The 6 crystals of space group I4mm that contain germanium in the table below were treated with r2SCAN in GPAW, and their calculated lattice parameter c, density of states near the Fermi level and volume per atom are listed.

```
crystal,c (Å),DOS within 0.2 eV of the Fermi level (states/eV per atom),volume per atom (Å³)
WSiGe,8.0007,0.10,14.27
LaFeGe3,9.9670,0.48,18.77
LaRhGe3,10.0805,0.31,19.85
LaRuGe3,10.1407,0.37,19.91
LaIrGe3,10.0870,0.29,19.94
SrPtGe3,10.1116,0.32,20.59
```

The lattice parameter c and the volume per atom broadly increase together across the table. The comparison of LaRuGe3 with LaIrGe3 runs counter to this trend. Although LaRuGe3 has the larger lattice parameter c of the two (10.1407 Å against 10.0870 Å), its volume per atom is smaller (19.91 Å³ against 19.94 Å³). At 10.1407 Å, the lattice parameter c of LaRuGe3 is the largest in the set. The smallest value, 8.0007 Å, belongs to WSiGe.